## Table of minimum direct gaps for crystals of space group P-4m2

This table holds calculated minimum direct gaps for 11 crystals of space group P-4m2. The method is G0W0@LDA, and the program is ABINIT 10.8.3. The crystal structures were relaxed beforehand with PBEsol, a different method from the one used here. Unlike the other columns, the mean atomic mass is taken from the formula alone.

| crystal | minimum direct gap (eV) | mean atomic mass (u) |
|---|---|---|
| HfSnO4 | 3.56 | 60.20 |
| NaTiCuN2 | 2.17 | 32.48 |
| NaHfCuN2 | 1.58 | 58.61 |
| ZrGeO4 | 2.26 | 37.98 |
| KTiCuN2 | 2.12 | 35.70 |
| Zn2TeS | 1.68 | 72.60 |
| AlInAs2 | 1.07 | 72.91 |
| ZnCdTe2 | 1.54 | 108.25 |
| ZrHfO4 | 6.19 | 55.62 |
| RbTiCuN2 | 1.92 | 44.98 |
| GePbC2 | 0.85 | 75.96 |

- The minimum direct gap ranges from 0.85 eV for GePbC2 up to 6.19 eV for ZrHfO4.
- Crystals with a larger minimum direct gap mostly have a lower mean atomic mass.
- HfSnO4 and KTiCuN2 go against this. HfSnO4 has the larger minimum direct gap, 3.56 eV to 2.12 eV, while its mean atomic mass of 60.20 u is higher than the 35.70 u of KTiCuN2.
- Averaged over the 3 crystals that contain oxygen, the minimum direct gap is 4.00 eV. Over the remaining ones it is 1.62 eV.